**Calculated distance to the site's neighbours, change in volume per atom and gap between filled and empty levels of point defects in crystals that contain oxygen**

The table lists 6 point defects in crystals that contain oxygen with their distance to the site's neighbours, change in volume per atom and gap between filled and empty levels, all calculated with PBEsol0 in the unnamed code.

| crystal | crystal structure | defect | mean distance to neighbours (Å) | change in volume (%) | gap between filled and empty levels (eV) |
|---|---|---|---|---|---|
| Ti3PbO7 | P2_1/m | Sn-doped, cell of 44 atoms | 2.3852 | -0.41 | 3.339 |
| BaZrO3 | cubic perovskite | As-doped, cell of 40 atoms | 2.4663 | 3.42 | 1.864 |
| CaHf2PbO6 | Imm2 | Sr-doped, cell of 40 atoms | 2.5327 | 0.75 | 5.185 |
| CaGe2O5 | Pbam | Se-doped, cell of 32 atoms | 2.2804 | 6.04 | 3.467 |
| BaBiO3 | C2/m | 25% As | 1.8525 | -6.12 | 2.438 |
| BaO | NiAs type | P-doped, cell of 48 atoms | 2.9942 | 2.95 | 2.087 |

The gap between filled and empty levels ranges from 1.864 eV for As-doped BaZrO3 up to 5.185 eV for Sr-doped CaHf2PbO6. Sorted by distance to the site's neighbours, the crystals show no clear pattern in their gaps between filled and empty levels.